Crystals that contain iron, densities of states near the Fermi level

This entry lists 8 crystals that contain iron together with their densities of states near the Fermi level, which I obtained from r2SCAN+rVV10 calculations in the unnamed plane-wave code. The crystal structures were relaxed beforehand with PBEsol, not with the method used here. The column with mean atomic mass is taken from the formula, not from any calculation.

| crystal | mean atomic mass (u) | DOS within 0.2 eV of the Fermi level (states/eV per atom) |
|---|---|---|
| MnFe4Ni5 (P2/m) | 57 | 0.561 |
| FeMoSi2 (P2_1) | 52 | 0.549 |
| FeNi (P4/mmm) | 57 | 0.552 |
| LaFeSi (P4/nmm) | 74 | 0.890 |
| MnFe4Pd5 (P2/m) | 81 | 0.579 |
| BaHfFe2O6 (P4/mmm) | 52 | 0.471 |
| KLaTaFeO6 (P4mm) | 51 | 0.091 |
| CaFeSO (P6_3mc) | 36 | 0.437 |

There is a tendency for the mean atomic mass to be higher in crystals whose density of states near the Fermi level is higher, but it does not hold for every pair. Compare LaFeSi with MnFe4Pd5: the first has the higher density of states near the Fermi level (0.890 states/eV per atom against 0.579 states/eV per atom) and still the lower mean atomic mass (74 u against 81 u). The density of states near the Fermi level ranges from 0.091 states/eV per atom for KLaTaFeO6 to 0.890 states/eV per atom for LaFeSi.